### Crystals of space group P6_3/mmc: density and band gap

We calculate the density and band gap of 11 crystals of space group P6_3/mmc with r2SCAN, running VASP, and collect the results in this table. Unlike the other columns, the mean atomic mass follows from the formula rather than from the calculations.

| crystal | density (g/cm³) | mean atomic mass (u) | band gap (eV) |
|---|---|---|---|
| K | 0.85 | 39.10 | 0.00 |
| NaCl | 1.82 | 29.22 | 5.47 |
| Sc | 2.74 | 44.96 | 0.00 |
| CsH | 2.84 | 66.96 | 3.20 |
| Si2S | 3.06 | 29.41 | 0.00 |
| P | 3.48 | 30.97 | 0.00 |
| GaS | 3.77 | 50.89 | 2.13 |
| AgCl | 4.71 | 71.66 | 1.77 |
| SnTe | 5.07 | 123.16 | 0.51 |
| CuI | 5.26 | 95.22 | 1.66 |
| Ag | 10.35 | 107.87 | 0.00 |

Knowing the band gap of a crystal here tells little about its density.